Calculated band gaps of crystals of two elements

Using VASP 6.6.1 with r2SCAN0, I obtained the band gaps of 6 crystals of two elements, listed in the table below. Prior to these calculations, the crystal structures were relaxed with PBE. The mean atomic mass in the table is not a result of the calculations but follows directly from the chemical formula.

| crystal | mean atomic mass (u) | band gap (eV) |
|---|---|---|
| Ta2O5 (Pbam) | 63.13 | 5.448 |
| SnO2 (Pbcn) | 50.24 | 3.746 |
| ZrO2 (Pca2_1) | 41.07 | 6.594 |
| Nb2O5 (Pbam) | 37.97 | 4.866 |
| V2O5 (Pbam) | 25.98 | 3.430 |
| ScF3 (ReO3 type) | 25.49 | 10.020 |

The band gap and the mean atomic mass do not appear to be related in any clear way here. ScF3 has the largest band gap in the table, at 10.020 eV, while the smallest band gap, 3.430 eV, belongs to V2O5.